# Point defects in crystals that contain nitrogen: maximum atomic spin moment and gap between filled and empty levels

Listed here are maximum atomic spin moment and gap between filled and empty levels for 9 point defects in crystals that contain nitrogen. They were obtained from calculations with VASP at the mBJ level. The calculations were performed on structures previously relaxed with PBEsol.

```
crystal     crystal structure                                                                 defect  max. spin moment of an atom (μB)  gap between filled and empty levels (eV)
TaNb2N3                   R32   Nb vacancy, −1% biaxial strain in the (0001) plane, cell of 23 atoms                             0.173                                       0.0
ScAlN2                     Cm  Cd-doped, +1.5% biaxial strain in the (10-10) plane, cell of 36 atoms                             0.288                                       0.0
AlGa2In2N5               Imm2                                                                  10% C                             0.364                                       0.0
Si3N4                  P6_3/m                                                               16.7% Al                             0.331                                       0.0
AlBN2                      Pm                                            B vacancy, cell of 31 atoms                             0.328                                       0.2
Si2GeN4                P2_1/m                                             Se-doped, cell of 28 atoms                             0.312                                       1.0
Zn2SiGeN4                  Pc                                           Si vacancy, cell of 31 atoms                             0.599                                       1.7
Si3Ge3N8                   C2                             Si vacancy (site 1 of 2), cell of 27 atoms                             0.590                                       1.8
Ge3N4                   I-43d                                              C-doped, cell of 28 atoms                             0.441                                       2.7
```

A larger gap between filled and empty levels mostly goes with a larger maximum atomic spin moment in this set. The tendency does not hold for Se-doped Si2GeN4 compared with AlGa2In2N5 with 10% C. With a larger gap between filled and empty levels (1.0 eV, against 0.0 eV for AlGa2In2N5 with 10% C), Se-doped Si2GeN4 has a smaller maximum atomic spin moment, 0.312 μB against 0.364 μB. Splitting the table by whether the crystals contain germanium gives mean gaps between filled and empty levels of 1.8 eV for those 4 crystals and 0.0 eV for the others.